Each row holds one of 6 crystals of space group P-3m1, with its density of states near the Fermi level and density as calculated by N12 in VASP.

| crystal | DOS within 0.2 eV of the Fermi level (states/eV per atom) | density (g/cm³) |
|---|---|---|
| WMo3N4 | 0.372 | 11.19 |
| TaMo3N4 | 0.373 | 10.98 |
| VMo3N4 | 0.426 | 8.70 |
| MgAl2AgAu2 | 0.261 | 9.59 |
| CaMn2As2 | 0.665 | 5.68 |
| CaMn2P2 | 0.813 | 4.47 |

At 11.19 g/cm³, the density of WMo3N4 is the highest in the table. CaMn2P2 sits at the other end with 4.47 g/cm³. A higher density of states near the Fermi level generally goes with a lower density in this table.

WMo3N4 breaks the pattern relative to MgAl2AgAu2. Its density of states near the Fermi level is higher (0.372 states/eV per atom against 0.261 states/eV per atom), while its density is higher (11.19 g/cm³ against 9.59 g/cm³). The mean density is 10.29 g/cm³ among the 3 crystals that contain molybdenum and 6.58 g/cm³ among the others.